The band gap, electron affinity, surface energy and ionisation energy of films with (100) faces

We calculated the band gap, electron affinity, surface energy and ionisation energy for 12 films with (100) faces with LDA in VASP 6.6.1. The results are given in the table.

| crystal | crystal structure | film | band gap (eV) | electron affinity (eV) | surface energy (J/m²) | ionisation energy (eV) |
|---|---|---|---|---|---|---|
| RbGaF4(100) | I-4m2 | 7.4 Å | 5.0 | 3.961 | 0.13 | 8.99 |
| SiO2(100) | P4_12_12 | 7.4 Å | 5.5 | 2.626 | 0.60 | 8.16 |
| TiO2(100) | Pbcn | 6.8 Å | 2.5 | 5.579 | 1.58 | 8.11 |
| HfTiO4(100) | P-42_1m | 9.3 Å | 3.0 | 4.877 | 1.31 | 7.86 |
| SiGeN2O(100) | P2_1 | 19.1 Å | 3.2 | 3.865 | 1.94 | 7.03 |
| ZrO2(100) | P4_2/nmc | 10.7 Å | 3.4 | 2.600 | 1.49 | 5.95 |
| CsPbBr3(100) | I4/mcm | 4.0 Å | 1.7 | 4.217 | 0.27 | 5.92 |
| Ga3Sb2As(100) | I-4m2 | 4.2 Å | 0.7 | 4.251 | 0.58 | 4.99 |
| GaInSb2(100) | Pmn2_1 | 8.8 Å | 0.9 | 4.058 | 0.49 | 4.97 |
| HfO2(100) | P4_2/nmc | 5.3 Å | 2.4 | 2.367 | 2.13 | 4.81 |
| ScInN2(100) | C2/m | 6.8 Å | 1.4 | 2.939 | 1.16 | 4.35 |
| CuBiSeO(100) | P4/nmm | 3.9 Å | 0.4 | 3.615 | 0.60 | 3.98 |

The ionisation energy was highest for RbGaF4(100) and lowest for CuBiSeO(100), with values of 8.99 eV and 3.98 eV. As a rule, though not without exceptions, the crystals with the larger band gap were also those with the higher ionisation energy. For ZrO2(100) compared with TiO2(100), the tendency was reversed. The band gap was 3.4 eV against 2.5 eV, while the ionisation energy was 5.95 eV against 8.11 eV, so ZrO2(100) had the larger band gap and still the lower ionisation energy.